Below are the density of states near the Fermi level and substitution energy of 10 point defects in crystals that contain carbon. The calculations used r2SCAN as implemented in the unnamed code.

```json
[
  {"crystal": "Hf8C5", "crystal structure": "R-3m", "defect": "N-doped, cell of 26 atoms", "DOS within 0.4 eV of the Fermi level (states/eV per atom)": 0.348, "substitution energy (eV)": -1.91},
  {"crystal": "Zr3HfC4", "crystal structure": "Cmmm", "defect": "Ti-doped, −2.4% biaxial strain in the (110) plane, cell of 32 atoms", "DOS within 0.4 eV of the Fermi level (states/eV per atom)": 0.132, "substitution energy (eV)": 0.44},
  {"crystal": "Zr2W2C3", "crystal structure": "R3m", "defect": "P-doped, cell of 28 atoms", "DOS within 0.4 eV of the Fermi level (states/eV per atom)": 0.395, "substitution energy (eV)": 0.99},
  {"crystal": "TaNbC2", "crystal structure": "P-6m2", "defect": "Ru-doped, cell of 36 atoms", "DOS within 0.4 eV of the Fermi level (states/eV per atom)": 0.395, "substitution energy (eV)": 2.43},
  {"crystal": "HfC", "crystal structure": "rock salt", "defect": "Na-doped, cell of 32 atoms", "DOS within 0.4 eV of the Fermi level (states/eV per atom)": 0.244, "substitution energy (eV)": 7.24},
  {"crystal": "WMo2C3", "crystal structure": "P-6m2", "defect": "Hf-doped, cell of 24 atoms", "DOS within 0.4 eV of the Fermi level (states/eV per atom)": 0.277, "substitution energy (eV)": 0.63},
  {"crystal": "Ta3CN2", "crystal structure": "Cm", "defect": "O-doped, cell of 36 atoms", "DOS within 0.4 eV of the Fermi level (states/eV per atom)": 0.366, "substitution energy (eV)": -1.75},
  {"crystal": "TaC", "crystal structure": "rock salt", "defect": "Si-doped, cell of 54 atoms", "DOS within 0.4 eV of the Fermi level (states/eV per atom)": 0.301, "substitution energy (eV)": 3.98},
  {"crystal": "Ta2W2CN3", "crystal structure": "P3m1", "defect": "P-doped, cell of 32 atoms", "DOS within 0.4 eV of the Fermi level (states/eV per atom)": 0.209, "substitution energy (eV)": 1.51},
  {"crystal": "TaSiC2", "crystal structure": "P3m1", "defect": "N-doped, cell of 48 atoms", "DOS within 0.4 eV of the Fermi level (states/eV per atom)": 0.145, "substitution energy (eV)": -1.00}
]
```

Sorting the rows by substitution energy leaves the density of states near the Fermi level without any recognisable pattern. The substitution energy ranges from −1.91 eV for N-doped Hf8C5 to 7.24 eV for Na-doped HfC.